## Crystals of two elements compared by densities of states near the Fermi level

I run r2SCAN calculations in VASP 6.6.1 for 17 crystals of two elements, and the table shows the resulting densities of states near the Fermi level. The geometries are those relaxed with PBE, a separate step with another method. The mean atomic mass is not a calculated result. It follows from the formula alone.

```
crystal    structure  DOS within 0.2 eV of the Fermi level (states/eV per atom)  mean atomic mass (u)
W4Mo            Fmmm                                                       0.42                   166
Nb2W3           Fmmm                                                       0.52                   147
Pt2Ru3        I4/mmm                                                       1.09                   139
Ta4Si3           R3m                                                       0.55                   115
LiPb           Fd-3m                                                       0.38                   107
Co7Ir3          P3m1                                                       0.81                    99
TaCr2    cubic Laves                                                       0.85                    95
Nb3Mo4          C2/m                                                       0.50                    95
Ni3Sn4          C2/m                                                       0.41                    93
In3Ni2         P-3m1                                                       0.33                    92
Zr2Ni         I4/mcm                                                       0.96                    80
Fe3Sn       P6_3/mmc                                                       0.54                    72
TaO2        P4_2/mnm                                                       0.38                    71
YSi        CsCl type                                                       0.97                    58
NbN         wurtzite                                                       0.26                    53
NbO2        I4_1/amd                                                       0.25                    42
CuO         P4_2/mmc                                                       0.55                    40
```

The density of states near the Fermi level ranges from 0.25 states/eV per atom for NbO2 up to 1.09 states/eV per atom for Pt2Ru3. I see no clear relation between the density of states near the Fermi level and the mean atomic mass in this table. Of the crystals in the table, 4 contain niobium. Their mean density of states near the Fermi level is 0.38 states/eV per atom, against 0.63 states/eV per atom for the others.